### Computed transverse speed of sound and formation energy in crystals that contain gallium

Shown below are 8 crystals that contain gallium with their transverse speed of sound and formation energy. All values were calculated with PBEsol using VASP.

```
crystal             transverse speed of sound (km/s)  formation energy (eV/atom)
Ga4C3 (R-3m)                                     4.1                      0.4971
Be2GaCuS4 (I-42m)                                3.7                     -0.8339
AlGa2InP4 (I-42m)                                3.4                     -0.3854
GaP (P4_2/mnm)                                   3.0                     -0.3193
Al2GaInSb2As2 (Pm)                               2.5                     -0.1893
GaIn3SbP3 (Pm)                                   2.5                     -0.1419
AlGa2In3Sb6 (P31m)                               2.1                     -0.0646
Ga2AsBr (Pmn2_1)                                 1.5                     -0.2472
```

Among these crystals, the transverse speed of sound is highest for Ga4C3 and lowest for Ga2AsBr, at 4.1 km/s and 1.5 km/s respectively. There is no obvious connection here between the transverse speed of sound and the formation energy. A mean transverse speed of sound of 2.4 km/s is found for the 3 crystals that contain antimony, against 3.1 km/s for all other entries.